**Computed values: density and volume per atom of crystals that contain vanadium**

VASP was used with LDA to calculate the density and volume per atom of 13 crystals that contain vanadium. The table gives the results. The mean atomic mass was worked out from the formula. The calculations did not produce it.

```
crystal      structure  density (g/cm³)  volume per atom (Å³)  mean atomic mass (u)
Cs4VGaP4          I222              4.2                 30.77                  77.6
VW3              Fm-3m             17.0                 14.69                 150.6
TaV2       cubic Laves             11.0                 14.25                  94.3
VAlRe2           F-43m             13.6                 13.79                 112.6
Nb2VMoSi8       P4/mmm              5.7                 13.53                  46.4
TiVRu2         Heusler              9.4                 13.32                  75.2
BaVCdO4           I4mm              6.7                 12.84                  52.1
VSi2              Cmcm              4.7                 12.56                  35.7
VCo2Si2         I4/mmm              6.3                 11.81                  45.0
VAlFe2         Heusler              7.2                 10.95                  47.4
VIrRu2O8          Cmm2              7.9                 10.03                  47.8
V2GaO4          spinel              5.8                  9.68                  33.7
V2NO            P4/mmm              6.5                  8.42                  33.0
```

The mean atomic mass tends to follow the volume per atom. It is mostly higher where the volume per atom is larger. VSi2 is an exception. Its volume per atom is larger than that of VIrRu2O8, 12.56 Å³ against 10.03 Å³. Yet its mean atomic mass is lower, 35.7 u against 47.8 u. The volume per atom is almost equal for VAlRe2 (13.79 Å³) and Nb2VMoSi8 (13.53 Å³). The mean atomic mass is not: 112.6 u for VAlRe2, 46.4 u for Nb2VMoSi8. The volume per atom ranges from 8.42 Å³ for V2NO to 30.77 Å³ for Cs4VGaP4. Of the crystals listed, 4 contain oxygen. Their volume per atom averages 10.24 Å³, against 15.07 Å³ for the others.